In this exercise we work with 19 crystals that contain phosphorus, whose density, band gap and volume per atom were computed at the LDA level in CP2K 2026.2. Unlike the other columns, the mean atomic mass comes from the chemical formula, not from the calculations.

| crystal | structure | density (g/cm³) | band gap (eV) | volume per atom (Å³) | mean atomic mass (u) |
|---|---|---|---|---|---|
| Ga4PN3 | P-43m | 5.561 | 0.0 | 13.134 | 44 |
| In5As4P | I-4m2 | 5.549 | 0.0 | 27.076 | 90 |
| Ga2InSb2P | I-4m2 | 5.478 | 0.0 | 26.714 | 88 |
| In4SbAsP2 | R3m | 5.384 | 0.0 | 27.676 | 90 |
| CdGeAsP | I2_12_12_1 | 5.277 | 0.3 | 22.886 | 73 |
| InBAsP | Pm | 5.228 | 0.0 | 18.386 | 58 |
| Al2In4P3N3 | Cm | 5.037 | 0.0 | 17.806 | 54 |
| InB2PN2 | P3m1 | 5.019 | 0.5 | 10.776 | 33 |
| AlIn3SbAsP2 | Cm | 4.990 | 0.2 | 26.210 | 79 |
| Ga3InAsP3 | P3m1 | 4.729 | 0.6 | 21.586 | 61 |
| InBP2 | P-4m2 | 4.515 | 0.0 | 17.247 | 47 |
| CaZn2P2 | P-3m1 | 4.289 | 0.7 | 18.024 | 47 |
| AlGa2InP4 | Cm | 4.002 | 1.2 | 21.012 | 51 |
| AlGaAsP | P3m1 | 4.000 | 1.0 | 21.024 | 51 |
| Al6As2PN3 | P31m | 3.505 | 0.0 | 15.189 | 32 |
| Al4As3P | Cc | 3.476 | 1.4 | 21.715 | 45 |
| Al5GaAs3P3 | Pmm2 | 3.426 | 1.2 | 21.098 | 44 |
| Al5InAs2P4 | Cm | 3.368 | 1.6 | 21.510 | 44 |
| Al3GaP4 | Cc | 2.859 | 1.5 | 19.935 | 34 |

If the rows are compared pairwise, the one with the larger band gap usually has the lower density. Compare InB2PN2 with Al6As2PN3. With 0.5 eV against 0.0 eV, InB2PN2 has the larger band gap, and still its density is higher: 5.019 g/cm³ against 3.505 g/cm³. CdGeAsP and InBP2 do not follow the tendency either. Here CdGeAsP has the larger band gap, at 0.3 eV against 0.0 eV for InBP2, while its density is higher, with 5.277 g/cm³ against 4.515 g/cm³.